# Table of mean nearest-neighbour distance, maximum zone-centre phonon frequency without LO shift, formation energy and Young's modulus for crystals that contain arsenic

Calculations with r2SCAN in the unnamed plane-wave code gave the mean nearest-neighbour distance, maximum zone-centre phonon frequency without LO shift, formation energy and Young's modulus of 15 crystals that contain arsenic, which are collected in this table.

```
crystal,mean nearest-neighbour distance (Å),"max. phonon at Γ, no LO shift (cm⁻¹)",formation energy (eV/atom),Young's modulus (GPa)
CsBa2AsBr2 (P-6m2),3.4214,159,-1.910,28.8
RbSr2AsBr2 (P-6m2),3.2494,181,-1.855,35.6
ThAs (CsCl type),3.1614,133,-1.257,96.6
La5As4P (Immm),3.0761,237,-1.841,110.2
La2AsClF2 (P4mm),2.6861,303,-3.145,90.6
GaInAs2 (P-4m2),2.5175,243,-0.401,91.3
Ga3SbAs2 (I-4m2),2.5030,254,-0.351,103.7
Al2GaSbAs2 (P3m1),2.4902,371,-0.413,99.3
Ga3InAs4 (P-43m),2.4880,251,-0.420,102.7
AlGaInAs3 (Cm),2.4813,352,-0.484,99.1
HfTiAsC (P4/mmm),2.4016,474,-0.488,265.1
Al3AsP2 (P3m1),2.3846,443,-0.703,124.1
Al4AsP3 (Amm2),2.3819,431,-0.714,125.7
Mo2AsN (P-6m2),2.2951,446,-0.181,345.0
Cu3AsS4 (I-42m),2.2676,331,-0.307,93.2
```

The highest Young's modulus in the table, 345.0 GPa, was found for Mo2AsN. The lowest, 28.8 GPa, was found for CsBa2AsBr2. Where the Young's modulus was higher, the maximum zone-centre phonon frequency without LO shift was usually higher too.

One counterexample was La5As4P, whose Young's modulus of 110.2 GPa was higher than that of Cu3AsS4, at 93.2 GPa. Its maximum zone-centre phonon frequency without LO shift, 237 cm⁻¹, was nevertheless lower than the 331 cm⁻¹ found for Cu3AsS4. Another exception concerned ThAs and La2AsClF2. Although ThAs had the higher Young's modulus, at 96.6 GPa against 90.6 GPa, its maximum zone-centre phonon frequency without LO shift was lower, at 133 cm⁻¹ against 303 cm⁻¹ for La2AsClF2.